**Computed values of minimum direct gap and density for crystals that contain cadmium**

This table gives calculated values of the minimum direct gap and density for 7 crystals that contain cadmium, with every calculation done in VASP 6.6.1 at the LAK level.

| crystal | structure | minimum direct gap (eV) | density (g/cm³) |
|---|---|---|---|
| MgCdS2 | P-4m2 | 2.88 | 3.399 |
| MgCdSe2 | P-4m2 | 2.27 | 4.309 |
| MgCdTe2 | P-4m2 | 2.00 | 4.511 |
| ZnCd3Se2S2 | P3m1 | 1.35 | 4.830 |
| Cd2SeS | P-4m2 | 1.41 | 4.901 |
| CdHgSeS | Pmm2 | 0.45 | 6.074 |
| CdO | zinc blende | 0.19 | 6.197 |

At 2.88 eV, the minimum direct gap of MgCdS2 is the largest in the table, whereas CdO has the smallest minimum direct gap, with 0.19 eV. In most cases, the crystals with a larger minimum direct gap are the ones whose density is lower, so the two properties tend to change in opposite directions. Cd2SeS does not follow this trend, however: its minimum direct gap is larger than that of ZnCd3Se2S2 (1.41 eV against 1.35 eV), yet its density, 4.901 g/cm³, is higher than the 4.830 g/cm³ of ZnCd3Se2S2. The series MgCdS2 2.88 eV, MgCdSe2 2.27 eV, MgCdTe2 2.00 eV shows a steady fall in minimum direct gap as one element is replaced by the next one down its group.